Here are the change in volume per atom, distance to the site's neighbours and substitution energy of 9 point defects in crystals that contain niobium. None of these values is taken from experiment: each comes from my own PET-MAD-S 1.6 calculation in UPET 0.3.1.

```
crystal	crystal structure	defect	change in volume (%)	mean distance to neighbours (Å)	substitution energy (eV)
Zr2TaNbN4	Pmm2	Pb-doped, cell of 32 atoms	3.24	2.43	6.158
Ti2Nb2CN3	I4/mmm	Pb-doped, cell of 32 atoms	2.77	2.29	7.065
NbS	NiAs type	Te-doped, cell of 36 atoms	2.55	2.80	2.295
NbB	Cmcm	N-doped, cell of 28 atoms	0.84	2.08	1.451
Nb2GaC	P6_3/mmc	B-doped, cell of 32 atoms	0.50	2.21	0.279
NbN	WC type	C-doped, cell of 36 atoms	0.33	2.23	1.543
NbAl12	Im-3	Ga-doped, cell of 26 atoms	0.00	2.86	0.008
NbAl3	I4/mmm	Si-doped, cell of 36 atoms	-0.50	2.81	0.253
NbC	rock salt	Mo-doped, cell of 32 atoms	-0.63	2.22	1.561
```

I find the largest change in volume per atom for Pb-doped Zr2TaNbN4 (3.24 %) and the smallest for Mo-doped NbC (-0.63 %). Crystals with a larger change in volume per atom mostly have a higher substitution energy as well. I note an exception in B-doped Nb2GaC and Mo-doped NbC: B-doped Nb2GaC has the larger change in volume per atom (0.50 %, against -0.63 % for Mo-doped NbC), while its substitution energy of 0.279 eV is lower than the 1.561 eV of Mo-doped NbC. Of the crystals in the table, 3 contain nitrogen. Their mean change in volume per atom is 2.11 %, against 0.46 % for the remaining ones.